The values in the table are not measured but calculated: defect formation energy, maximum shift of a host atom and outward shift of the neighbours for 10 point defects in crystals that contain aluminium, obtained with PBE in the unnamed code.

| crystal | crystal structure | defect | defect formation energy (eV) | max. shift of a host atom (Å) | mean outward shift of neighbours (Å) |
|---|---|---|---|---|---|
| Zn2Al3InO8 | Cm | Al vacancy (site 2 of 3), cell of 27 atoms | 10.82 | 0.903 | 0.31 |
| YAlO3 | R32 | Y vacancy, cell of 39 atoms | 10.48 | 0.767 | 0.19 |
| AlGa3O6 | Cm | Ga vacancy (site 2 of 3), cell of 39 atoms | 8.94 | 0.170 | 0.05 |
| Al5Mo | R-3c | Mo vacancy, cell of 35 atoms | 2.91 | 0.077 | −0.01 |
| Ca3Al2Ge2 | Immm | Ca vacancy (12-fold site), cell of 34 atoms | 2.63 | 0.104 | −0.01 |
| Al3Pt2 | P-3m1 | Pt vacancy, cell of 44 atoms | 0.55 | 0.091 | −0.02 |
| Ti2AlNi2P | R3m | Ti vacancy (4-fold site), cell of 23 atoms | 3.11 | 0.061 | −0.03 |
| AlGa2N3 | Cm | N vacancy (site 3 of 6), cell of 35 atoms | 3.53 | 0.086 | −0.07 |
| Al2In2Sb3As | Pm | Al-on-In antisite (site 4 of 4), cell of 32 atoms | −0.22 | 0.127 | −0.13 |
| Al3GaIn2P6 | Cm | P vacancy (site 4 of 4), cell of 35 atoms | 2.79 | 0.460 | −0.20 |

On the whole, a larger outward shift of the neighbours goes with a higher defect formation energy in this table. Not every pair follows this. Although the Ca vacancy in Ca3Al2Ge2 has a larger outward shift of the neighbours than the N vacancy in AlGa2N3 (−0.01 Å against −0.07 Å), its defect formation energy is lower (2.63 eV against 3.53 eV). Likewise, the Pt vacancy in Al3Pt2 and the P vacancy in Al3GaIn2P6 do not follow the tendency. For the Pt vacancy in Al3Pt2 we find an outward shift of the neighbours of −0.02 Å and a defect formation energy of 0.55 eV, for the P vacancy in Al3GaIn2P6 an outward shift of the neighbours of −0.20 Å and a defect formation energy of 2.79 eV. So the Pt vacancy in Al3Pt2 has the larger outward shift of the neighbours, while its defect formation energy is lower.